Listed below are the maximum zone-centre phonon frequency without LO shift and mean nearest-neighbour distance of 8 crystals that contain tin. All values were obtained from calculations with PBEsol in the unnamed plane-wave code.

```json
[
  {"crystal": "Sc2TiSnO7", "structure": "Cm", "max. phonon at Γ, no LO shift (cm⁻¹)": 925, "mean nearest-neighbour distance (Å)": 1.908},
  {"crystal": "Ca2TiSnO6", "structure": "P4/mmm", "max. phonon at Γ, no LO shift (cm⁻¹)": 826, "mean nearest-neighbour distance (Å)": 2.092},
  {"crystal": "V3Sn", "structure": "Pm-3n", "max. phonon at Γ, no LO shift (cm⁻¹)": 264, "mean nearest-neighbour distance (Å)": 2.522},
  {"crystal": "CoAuSn2", "structure": "P-3m1", "max. phonon at Γ, no LO shift (cm⁻¹)": 232, "mean nearest-neighbour distance (Å)": 2.604},
  {"crystal": "NiAuSn8", "structure": "C222", "max. phonon at Γ, no LO shift (cm⁻¹)": 174, "mean nearest-neighbour distance (Å)": 2.712},
  {"crystal": "Cu3Ag3Sn2", "structure": "P-6m2", "max. phonon at Γ, no LO shift (cm⁻¹)": 193, "mean nearest-neighbour distance (Å)": 2.769},
  {"crystal": "AuSn", "structure": "NiAs type", "max. phonon at Γ, no LO shift (cm⁻¹)": 163, "mean nearest-neighbour distance (Å)": 2.816},
  {"crystal": "Ac2ZnSn", "structure": "Heusler", "max. phonon at Γ, no LO shift (cm⁻¹)": 114, "mean nearest-neighbour distance (Å)": 3.420}
]
```

In this set, the mean nearest-neighbour distance is largest for Ac2ZnSn and smallest for Sc2TiSnO7, with values of 3.420 Å and 1.908 Å. As a rule, the crystals with the larger mean nearest-neighbour distance are those with the lower maximum zone-centre phonon frequency without LO shift. Cu3Ag3Sn2 and NiAuSn8 run against this tendency. Although Cu3Ag3Sn2 has the larger mean nearest-neighbour distance (2.769 Å, compared with 2.712 Å for NiAuSn8), its maximum zone-centre phonon frequency without LO shift of 193 cm⁻¹ is higher than the 174 cm⁻¹ of NiAuSn8.